Listed below are the mean nearest-neighbour distance and formation energy of 15 crystals of space group P-6m2 that contain bromine, as calculated in VASP 6.6.1 with rev-vdW-DF2.

```
crystal	mean nearest-neighbour distance (Å)	formation energy (eV/atom)
NbSbBr	2.792	-0.409
VMnBr2N2	2.129	-0.348
Al2PBr	2.420	-0.293
ZnPbBiBr	2.907	-0.280
Ga2PBr	2.537	-0.274
Ga2AsBr	2.607	-0.249
In2SbBr	2.901	-0.228
In2PBr	2.729	-0.215
Ga2SbBr	2.683	-0.206
VNiBr2N2	2.084	-0.176
Al2SbBr	2.706	-0.075
WMoBr2N2	2.359	0.029
Pd2PBr	2.387	0.076
RuWP2Br2	2.524	0.172
WSbBr	2.751	0.283
```

There is no evident relation in this table between the formation energy of a crystal and its mean nearest-neighbour distance. Replacing one element by the next member of its group, as in Ga2PBr -0.274 eV/atom, Ga2AsBr -0.249 eV/atom, Ga2SbBr -0.206 eV/atom, raises the formation energy at each step.

The mean formation energy is 0.161 eV/atom for the 3 crystals that contain tungsten and -0.223 eV/atom for those that do not. Among these crystals, the formation energy is highest for WSbBr (0.283 eV/atom) and lowest for NbSbBr (-0.409 eV/atom). It should be borne in mind that these calculations cannot show whether every crystal considered here can be made. Some are known only as hypothetical structures.